Crystals of two elements: calculated net spin moment per atom, volume per atom and density

The table below collects the calculated net spin moment per atom, volume per atom and density of 11 crystals of two elements, obtained with PBE in VASP. Unlike the other columns, the mean atomic mass comes from the formula, not from the calculations.

| crystal | net moment per atom (μB) | volume per atom (Å³) | density (g/cm³) | mean atomic mass (u) |
|---|---|---|---|---|
| NdGa (Cmcm) | 1.8 | 26.913 | 6.601 | 107.0 |
| EuAg5 (P6/mmm) | 1.2 | 21.790 | 8.780 | 115.2 |
| CoSe2 (Pa-3) | 0.3 | 16.656 | 7.207 | 72.3 |
| TiMo (P4/mmm) | 0.1 | 16.315 | 7.319 | 71.9 |
| MnAs (Pnma) | 0.0 | 15.316 | 7.040 | 64.9 |
| FeGe2 (I4/mcm) | 0.0 | 14.454 | 7.701 | 67.0 |
| NiRh (P4/mmm) | 0.4 | 12.529 | 10.709 | 80.8 |
| Ni3Pd (C2/m) | 0.6 | 12.099 | 9.693 | 70.6 |
| Mn3Ge (P6_3/mmc) | 1.2 | 12.041 | 8.186 | 59.4 |
| NiCu (P3m1) | 0.2 | 11.362 | 8.932 | 61.1 |
| VO (I4/mmm) | 0.0 | 9.774 | 5.686 | 33.5 |

Where the volume per atom is larger, the mean atomic mass is usually higher too. One exception is TiMo: its volume per atom is larger than that of NiRh (16.315 Å³ against 12.529 Å³), yet its mean atomic mass, 71.9 u, is lower than that of NiRh, 80.8 u.

MnAs and Ni3Pd likewise run against the tendency, since MnAs combines a larger volume per atom (15.316 Å³ versus 12.099 Å³ for Ni3Pd) with a mean atomic mass of 64.9 u, which is lower than the 70.6 u found for Ni3Pd. Of the crystals listed, NdGa has the largest volume per atom, 26.913 Å³, and VO the smallest, 9.774 Å³.